# Table of entropy at 298 K and basal-plane lattice thermal conductivity at 300 K for crystals of three elements

I ran PBEsol calculations in VASP for 14 crystals of three elements, and the table collects the resulting entropy at 298 K and basal-plane lattice thermal conductivity at 300 K.

\begin{tabular}{lrrr}
\hline
crystal & structure & entropy at 298 K (J/(K·mol of atoms)) & basal-plane lattice thermal conductivity at 300 K (W/(m K)) \\
\hline
Rb2HgO2 & I4/mmm & 40 & 1.51 \\
NaMgSb & P4/nmm & 38 & 2.67 \\
RbYS2 & R-3m & 34 & 4.67 \\
KLaO2 & R-3m & 29 & 5.99 \\
GaIn2Sb3 & I-4m2 & 43 & 10.12 \\
SrSb2O6 & P-31m & 20 & 11.08 \\
BPS4 & I-4 & 21 & 14.98 \\
Al2GaN3 & P-3m1 & 13 & 21.17 \\
Ga2SbP & P-4m2 & 33 & 24.97 \\
LiNbO2 & P6\_3/mmc & 14 & 31.03 \\
Al3GaSb4 & I-42m & 35 & 32.02 \\
GaInN2 & I-42d & 20 & 58.78 \\
GaAlN2 & I-42d & 13 & 88.26 \\
ScAl2N3 & P3m1 & 13 & 108.81 \\
\hline
\end{tabular}

Averaged over the 4 entries that contain nitrogen, the entropy at 298 K is 15 J/(K·mol of atoms), compared with 31 J/(K·mol of atoms) for the remaining ones. Crystals with a higher entropy at 298 K tend to have a lower basal-plane lattice thermal conductivity at 300 K, though this is a tendency rather than a strict rule.

The trend does not hold everywhere. Al3GaSb4 has a higher entropy at 298 K than SrSb2O6 (35 J/(K·mol of atoms) vs. 20 J/(K·mol of atoms)), and still its basal-plane lattice thermal conductivity at 300 K (32.02 W/(m K)) is higher than that of SrSb2O6 (11.08 W/(m K)). Al2GaN3 and GaInN2 break the pattern as well. Although GaInN2 has the higher entropy at 298 K (20 J/(K·mol of atoms), compared with 13 J/(K·mol of atoms) for Al2GaN3), its basal-plane lattice thermal conductivity at 300 K of 58.78 W/(m K) is higher than the 21.17 W/(m K) of Al2GaN3.